## Zirconium-doped crystals: change in volume per atom and density of states near the Fermi level

The table lists change in volume per atom and density of states near the Fermi level for 11 zirconium-doped crystals. All values were calculated with r2SCAN+D3(BJ) in the unnamed code.

```
crystal    crystal structure                      defect  change in volume (%)  DOS within 0.4 eV of the Fermi level (states/eV per atom)
TiNbB2                  Amm2  Zr-doped, cell of 28 atoms                   1.9                                                        0.4
TiTe2              CdI2 type  Zr-doped, cell of 27 atoms                   1.6                                                        0.4
Ti                    P6/mmm  Zr-doped, cell of 36 atoms                   1.2                                                        1.0
Mo                       bcc  Zr-doped, cell of 32 atoms                   1.0                                                        0.6
TiNb2PtS8               P3m1  Zr-doped, cell of 48 atoms                   0.8                                                        0.3
NbAu2                 P6/mmm  Zr-doped, cell of 27 atoms                   0.7                                                        0.3
Hf2TeSeS2               P3m1  Zr-doped, cell of 24 atoms                   0.1                                                        0.2
Hf3Te2S4                P3m1  Zr-doped, cell of 36 atoms                   0.1                                                        0.2
HfNbSnS6                P3m1  Zr-doped, cell of 36 atoms                   0.1                                                        0.2
HfTe2              CdI2 type  Zr-doped, cell of 27 atoms                   0.0                                                        0.2
YSc4N5                I4/mmm  Zr-doped, cell of 50 atoms                  -1.2                                                        0.1
```

Zr-doped TiNbB2 has the largest change in volume per atom in the table, 1.9 %. Zr-doped YSc4N5 has the smallest, -1.2 %. The table shows a tendency: a higher density of states near the Fermi level goes mostly with a larger change in volume per atom. The tendency does not always hold. For Zr-doped Ti, the density of states near the Fermi level is higher than for Zr-doped TiNbB2 (1.0 states/eV per atom against 0.4 states/eV per atom), and still its change in volume per atom is smaller (1.2 % against 1.9 %).